Calculated maximum atomic spin moments of crystals of space group Cmmm

Using the unnamed code at the HSEsol level, we obtain the maximum atomic spin moments for 7 crystals of space group Cmmm. The table below summarizes them. The crystal structures used here come from an earlier relaxation with PBEsol. Unlike the other columns, the mean atomic mass requires no calculation, since the formula determines it.

| crystal | mean atomic mass (u) | max. spin moment of an atom (μB) |
|---|---|---|
| NbVO4 | 34.64 | 1.47 |
| VMnO4 | 28.31 | 2.73 |
| NaCrF4 | 25.16 | 2.38 |
| Fe4TeSO12 | 31.95 | 3.38 |
| SrEu | 119.79 | 7.28 |
| Fe4TeSeO12 | 34.55 | 0.89 |
| Fe4WTeO12 | 40.38 | 0.88 |

In this table the mean atomic mass and the maximum atomic spin moment show no clear relation.